**Calculated mean nearest-neighbour distance, minimum optical phonon frequency and maximum zone-centre phonon frequency without LO shift for crystals that contain lead**

For 15 crystals that contain lead we have calculated the mean nearest-neighbour distance, minimum optical phonon frequency and maximum zone-centre phonon frequency without LO shift with SevenNet-0, using SevenNet 0.13.0, and the results are collected in the following table.

```
crystal               mean nearest-neighbour distance (Å)  min. optical phonon at Γ (cm⁻¹)  max. phonon at Γ, no LO shift (cm⁻¹)
Li2MgPbP2O8 (P-3)                                   1.746                           -38.45                               1018.53
ZrFe2PbO6 (R32)                                     2.044                          -239.39                                665.08
ScNbPb2O6 (Pmm2)                                    2.046                           -43.40                                749.17
CdWPb2O6 (Imm2)                                     2.064                           -84.50                                789.95
ZrTi2Pb3O9 (Cmmm)                                   2.108                          -196.67                                784.33
Sr2MgPb2O7 (P-42_1m)                                2.113                           -73.32                                599.33
CaMoPb2O6 (Fm-3m)                                   2.178                          -194.77                                792.21
TaSnPb2O6 (P4/mmm)                                  2.203                           -96.74                                617.26
BaSn2PbO6 (Pmm2)                                    2.208                            39.61                                631.88
Sr2NbPbO6 (P4/mmm)                                  2.235                          -171.31                                662.74
Zn4PbS5 (R3m)                                       2.402                           -25.56                                314.39
Si4Ge5Pb (Imm2)                                     2.454                            28.58                                386.57
Zn2PbTe2Se (Cm)                                     2.662                            14.04                                176.14
Pb6S5O (C2/m)                                       2.797                          -108.05                                266.88
Cd3PbTe4 (R3m)                                      2.901                            16.50                                141.98
```

In the table, Cd3PbTe4 has the largest mean nearest-neighbour distance and Li2MgPbP2O8 the smallest, with values of 2.901 Å and 1.746 Å respectively. The table suggests that the mean nearest-neighbour distance generally runs against the maximum zone-centre phonon frequency without LO shift: crystals whose maximum zone-centre phonon frequency without LO shift is higher mostly have a mean nearest-neighbour distance that is smaller. CaMoPb2O6 is one case that doesn't fit. Its maximum zone-centre phonon frequency without LO shift of 792.21 cm⁻¹ is higher than the 665.08 cm⁻¹ of ZrFe2PbO6. Its mean nearest-neighbour distance of 2.178 Å is larger than the 2.044 Å of ZrFe2PbO6. The phonon table uses negative numbers to mark imaginary frequencies. Wherever such a value appears, the structure is not stable in this form.